Calculated maximum atomic spin moment and gap between filled and empty levels for point defects in crystals that contain silicon

Calculations with optB88-vdW in VASP 6.6.1 provide the maximum atomic spin moment and gap between filled and empty levels of 8 point defects in crystals that contain silicon, which are given in the table below. Structural relaxation was carried out beforehand, with r2SCAN.

| crystal | crystal structure | defect | max. spin moment of an atom (μB) | gap between filled and empty levels (eV) |
|---|---|---|---|---|
| Si5GeN8 | Pm | N vacancy (site 2 of 8), cell of 27 atoms | 0.21 | 0.16 |
| MgSiAs2 | I-42d | Ge-doped, cell of 32 atoms | 0.24 | 0.15 |
| SiC | P6_3mc | Mo-doped, cell of 48 atoms | 1.45 | 0.13 |
| MgSiAs2O8 | Amm2 | H interstitial, cell of 25 atoms | 0.21 | 0.11 |
| Hf2SiSnO8 | I-4m2 | Sn vacancy, cell of 47 atoms | 0.60 | 0.00 |
| BeSiN2 | Pna2_1 | In-doped, cell of 32 atoms | 0.17 | 0.00 |
| LaTaSi2O8 | I-4m2 | La vacancy, cell of 47 atoms | 0.23 | 0.00 |
| CaSiO3 | cubic perovskite | Bi-doped, cell of 40 atoms | 0.30 | 0.00 |

The gap between filled and empty levels does not follow the maximum atomic spin moment in any evident way here. The 4 crystals that contain oxygen have a mean gap between filled and empty levels of 0.03 eV, while the others have one of 0.11 eV.